Formation energy, volume per atom and density for a set of crystals that contain aluminium

The formation energy, volume per atom and density in the following table were computed in UPET with PET-OMAD-S, for 10 crystals that contain aluminium. Unlike the other columns, the mean atomic mass was not calculated but taken from the formula.

| crystal | structure | formation energy (eV/atom) | volume per atom (Å³) | mean atomic mass (u) | density (g/cm³) |
|---|---|---|---|---|---|
| ZnAl2Te4 | P-42m | −0.4026 | 29.731 | 90.0 | 5.0 |
| AlGaAsP | P3m1 | −0.4272 | 21.520 | 50.7 | 3.9 |
| Al6As | R-3m | 0.2142 | 24.988 | 33.8 | 2.2 |
| Al7As3P4 | R3m | −0.5028 | 21.461 | 38.4 | 3.0 |
| Al2AsP | R-3m | −0.3019 | 16.953 | 40.0 | 3.9 |
| Al5GaAs6 | P31m | −0.4061 | 22.877 | 54.5 | 4.0 |
| AlGaIn2As4 | I-4 | −0.2799 | 25.360 | 78.3 | 5.1 |
| ScAl3N4 | Cm | −1.5052 | 11.337 | 22.7 | 3.3 |
| Al4AsN3 | Amm2 | −0.8562 | 13.064 | 28.1 | 3.6 |
| Al2Ga3BP6 | Cm | −0.3870 | 18.513 | 38.3 | 3.4 |

The volume per atom ranges from 11.337 Å³ for ScAl3N4 to 29.731 Å³ for ZnAl2Te4. As a rule, a larger volume per atom goes with a higher mean atomic mass in this table, with some exceptions. Al6As and Al2AsP go against this. The volume per atom of Al6As is larger (24.988 Å³ against 16.953 Å³), but its mean atomic mass is lower than that of Al2AsP (33.8 u against 40.0 u). With volumes per atom of 24.988 Å³ and 25.360 Å³, Al6As and AlGaIn2As4 hardly differ in this respect. In mean atomic mass, though, they are clearly apart: 33.8 u for Al6As and 78.3 u for AlGaIn2As4.